Crystals of space group P4/mmm and their calculated density and density of states near the Fermi level

Calculations with PBEsol in ABINIT 10.8.3 provide the density and density of states near the Fermi level of the 9 crystals of space group P4/mmm compiled below.

```
crystal,density (g/cm³),DOS within 0.2 eV of the Fermi level (states/eV per atom)
Ba2TaBiO6,8.1,0.10
TiTaAl6,5.2,0.28
ZrTi3N4,6.0,0.41
NaPb,6.9,0.44
Nb4CN3,8.3,0.44
KSrTi2O6,4.5,0.45
TiAl2Ag,5.5,0.48
Ga2Pt,10.5,0.50
CrMoN2,7.8,0.73
```

In this set, density and density of states near the Fermi level do not appear to be related in any clear way. With 0.73 states/eV per atom, CrMoN2 shows the highest density of states near the Fermi level of the crystals listed, whereas Ba2TaBiO6 shows the lowest density of states near the Fermi level, 0.10 states/eV per atom. The mean density of states near the Fermi level is 0.53 states/eV per atom among the 3 crystals that contain nitrogen and 0.38 states/eV per atom among the remainder.